Calculated maximum shift of a host atom and defect formation energy for point defects in crystals that contain zirconium

The 13 point defects in crystals that contain zirconium in the table come with their maximum shift of a host atom and defect formation energy. These are SevenNet-0+D3(BJ) results from SevenNet 0.13.0.

| crystal | crystal structure | defect | max. shift of a host atom (Å) | defect formation energy (eV) |
|---|---|---|---|---|
| ZrS2 | – | S vacancy, sheet, cell of 35 atoms | 0.33 | 2.3 |
| ZrHfGe2O8 | I-4 | Ge vacancy (site 1 of 2), cell of 23 atoms | 0.16 | 11.5 |
| Zr2HfSe6 | P-3m1 | Hf vacancy, cell of 35 atoms | 0.12 | 6.4 |
| ZrHf3O8 | P-42m | Zr-on-Hf antisite (site 2 of 2), cell of 24 atoms | 0.04 | 0.6 |
| Zr2SeS3 | P3m1 | Se-on-S antisite (site 1 of 3), cell of 24 atoms | 0.03 | 0.5 |
| ZrHfO4 | P-4m2 | Hf interstitial, cell of 25 atoms | 0.33 | 3.9 |
| ZrTiPb2O6 | Amm2 | O vacancy (next to 2 Zr), cell of 29 atoms | 0.14 | 5.2 |
| Zr3HfO8 | Amm2 | Zr interstitial, cell of 25 atoms | 0.30 | 3.9 |
| ZrHf3S8 | P-3m1 | S vacancy (site 2 of 4), cell of 35 atoms | 0.22 | 3.3 |
| ZrAg3Bi3S8 | R-3m | Ag-on-S antisite (5-fold site), cell of 30 atoms | 0.72 | 2.0 |
| BaZrO3 | I4/mcm | Zr vacancy, cell of 29 atoms | 0.17 | 16.0 |
| Zr3TiO8 | Immm | O vacancy (site 2 of 3), cell of 35 atoms | 0.16 | 5.6 |
| ZrSe2 | CdI2 type | Zr vacancy, cell of 23 atoms | 0.48 | 5.6 |

Sorting by maximum shift of a host atom does not bring any clear order into the defect formation energy. The largest maximum shift of a host atom in the table belongs to the Ag-on-S antisite in ZrAg3Bi3S8, at 0.72 Å. The smallest belongs to the Se-on-S antisite in Zr2SeS3, at 0.03 Å.